The following 14 crystals of space group P4/mmm were calculated with SevenNet-l3i5+D3(BJ). The program was SevenNet 0.13.0. The table shows their elastic constant C44, Young's modulus, bulk modulus and elastic constant C11.

```
crystal	C44 (GPa)	Young's modulus (GPa)	bulk modulus (GPa)	C11 (GPa)
CsN3	3	16	17	26
RbN3	3	19	22	33
NaSn2BiO6	58	186	153	268
Sr2TiMnO6	100	223	135	270
BaCaSn2O6	70	214	148	284
Ca2TiMnO6	89	237	168	297
Sr2ScNbO6	60	210	152	317
RbHf2AlO6	49	210	152	320
LaLuAl2O6	133	293	206	327
TaAlPb2O6	99	252	179	331
Sr2ScTaO6	65	223	156	334
La2ScAlO6	54	204	185	335
ScInN2	93	261	189	342
Ca2TaAlO6	85	258	181	396
```

A trend is visible. Crystals with a higher bulk modulus mostly show a higher elastic constant C11. LaLuAl2O6 is an exception. Its bulk modulus is higher than that of Ca2TaAlO6 (206 GPa against 181 GPa). Yet its elastic constant C11, 327 GPa, is lower than that of Ca2TaAlO6, 396 GPa. NaSn2BiO6 and BaCaSn2O6 also run against the tendency. With 153 GPa, the bulk modulus of NaSn2BiO6 is higher than the 148 GPa of BaCaSn2O6. The elastic constant C11 of NaSn2BiO6, at 268 GPa, is lower than that of BaCaSn2O6, at 284 GPa. Among these crystals, the elastic constant C11 of Ca2TaAlO6 is highest, namely 396 GPa. That of CsN3 is lowest, namely 26 GPa. Of the crystals listed, 3 contain nitrogen. Their mean elastic constant C11 is 134 GPa. The mean for the remainder is 316 GPa.